# Computed values for crystals with the Heusler structure: Debye temperature, entropy at 298 K and Fermi velocity

This table lists the Debye temperature, entropy at 298 K and Fermi velocity of 12 crystals with the Heusler structure. All values were calculated with PBEsol in VASP.

```
crystal  elastic Debye temperature (K)  entropy at 298 K (J/(K·mol of atoms))  mean Fermi velocity (×10⁵ m/s)
LiAlAu2                            245                                  36.32                          12.935
LiAg2Si                            318                                  34.17                          11.143
ZrAlCu2                            373                                  33.30                           7.185
YAlAg2                             214                                  41.77                           6.611
YCu2Pb                             224                                  44.30                           8.655
HfZnCu2                            289                                  37.20                           6.113
ScAlAu2                            198                                  43.48                           7.033
LiAl2Pd                            483                                  24.53                          10.726
LiIn2Rh                            292                                  35.21                           9.083
TiTaNb2                            216                                  38.89                           4.176
HfAlAu2                            174                                  47.26                           7.933
MgScAu2                            242                                  41.42                           7.394
```

The entropy at 298 K and the Debye temperature tend to move in opposite directions in this table. A crystal with a higher entropy at 298 K will most often have a lower Debye temperature. A few may break the pattern. The trend does not hold for every pair. Compare YCu2Pb with YAlAg2. The entropy at 298 K of YCu2Pb is 44.30 J/(K·mol of atoms), that of YAlAg2 is 41.77 J/(K·mol of atoms). But the Debye temperature of YCu2Pb is higher, at 224 K against 214 K. In this table, 4 crystals contain lithium. Their mean Debye temperature is 334 K. The remaining crystals average 241 K.